Using HSE06 in VASP, we computed the band gap, electron affinity and ionisation energy of 11 films that contain calcium. The table summarizes these results. We used structures relaxed previously with r2SCAN.

| crystal | crystal structure | film | band gap (eV) | electron affinity (eV) | ionisation energy (eV) |
|---|---|---|---|---|---|
| CaSb2O6(11-20) | P-31m | 10.6 Å | 3.6 | 4.8 | 8.361 |
| CaC2(001) | I4/mmm | 12.7 Å | 3.0 | 4.0 | 6.980 |
| CaMg2Sb2(10-11) | P-3m1 | 7.1 Å | 1.7 | 3.5 | 5.252 |
| CaZrNi2Sb2(11-20) | R3m | 8.7 Å | 0.7 | 3.3 | 3.954 |
| CaCd2P2(11-20) | P-3m1 | 8.5 Å | 1.4 | 3.3 | 4.639 |
| CaPdBN(100) | P4/nmm | 13.1 Å | 0.3 | 3.0 | 3.285 |
| Ca2AuBi(110) | Heusler | 5.3 Å | 0.5 | 2.8 | 3.344 |
| Ca2Ge(010) | Pnma | 9.6 Å | 0.4 | 2.6 | 2.961 |
| SrCaSb(100) | I4/mmm | 9.7 Å | 0.3 | 2.3 | 2.655 |
| SrCaPCl(110) | P4/mmm | 6.1 Å | 2.0 | 2.0 | 4.015 |
| CaWO4(101) | I4_1/a | 14.2 Å | 5.7 | 1.5 | 7.150 |

We observe a positive trend between the band gap and the ionisation energy. Exceptions may occur. The trend does not hold for Ca2Ge(010) and CaPdBN(100). Ca2Ge(010) has a band gap of 0.4 eV, which is larger than the 0.3 eV of CaPdBN(100). Its ionisation energy of 2.961 eV is still lower than the 3.285 eV of CaPdBN(100).